# Elemental crystals compared by volume per atom and density

Below are 6 elemental crystals with their volume per atom and density. The values come from BLYP+D4 calculations in VASP 6.6.1.

| crystal | volume per atom (Å³) | density (g/cm³) |
|---|---|---|
| Sr (I4_1/amd) | 52.10 | 2.793 |
| Br (Cmce) | 30.81 | 4.307 |
| Se (P3_121) | 25.23 | 5.198 |
| Ge (P6_3/mmc) | 23.68 | 5.093 |
| Ge (Cmmm) | 19.70 | 6.122 |
| Co (P6_3/mmc) | 10.73 | 9.120 |

Sr has the largest volume per atom in the table (52.10 Å³) and Co the smallest (10.73 Å³). The density tends to fall as the volume per atom rises. The tendency does not hold for Se and Ge (P6_3/mmc). Although Se has the larger volume per atom of the two (25.23 Å³, 23.68 Å³), its density of 5.198 g/cm³ is higher than the 5.093 g/cm³ of Ge (P6_3/mmc).